This memo covers 15 crystals of space group P31m. Their Poisson's ratio, shear modulus and band gap come from PBE calculations run in VASP and are given in the table that follows. Be aware that PBE tends to give band gaps smaller than the measured values. Keep in mind that these calculations say nothing about whether every crystal listed can actually be made. Some are known only on paper.

| crystal | Poisson's ratio | shear modulus (GPa) | band gap (eV) |
|---|---|---|---|
| Si5PbC6 | 0.1783 | 153.9 | 2.014 |
| Al6As3P2N | 0.2659 | 46.4 | 0.695 |
| Hf2TiSi3C6 | 0.3181 | 69.7 | 1.102 |
| In6Sb2AsP3 | 0.2848 | 23.9 | 0.000 |
| Zn3Hg3Te2Se3S | 0.3291 | 17.7 | 0.000 |
| GaIn5P6 | 0.2713 | 33.3 | 0.586 |
| HfTi2Si3C6 | 0.3081 | 75.9 | 1.109 |
| In6SbAs2P3 | 0.2847 | 25.4 | 0.000 |
| AlGa2In3N6 | 0.2858 | 71.3 | 0.476 |
| B6Sb3AsP2 | 0.1566 | 105.2 | 0.276 |
| Al2Ga3InP3N3 | 0.2767 | 54.5 | 0.000 |
| Mg3Si2SnN6 | 0.2697 | 75.9 | 0.395 |
| Ga6PN5 | 0.2480 | 88.0 | 1.173 |
| Al6As3PN2 | 0.2722 | 48.9 | 0.000 |
| Al3Ga3Sb3AsP2 | 0.2497 | 35.2 | 0.173 |

Averaged over the 3 crystals that contain carbon, the band gap is 1.408 eV, compared with 0.315 eV for the remaining crystals. In most rows, a larger band gap is paired with a higher shear modulus. Treat this as a tendency, not a rule. A counterexample: Hf2TiSi3C6 (band gap 1.102 eV, shear modulus 69.7 GPa) and B6Sb3AsP2 (band gap 0.276 eV, shear modulus 105.2 GPa). The band gap of Hf2TiSi3C6 is larger, yet its shear modulus is lower.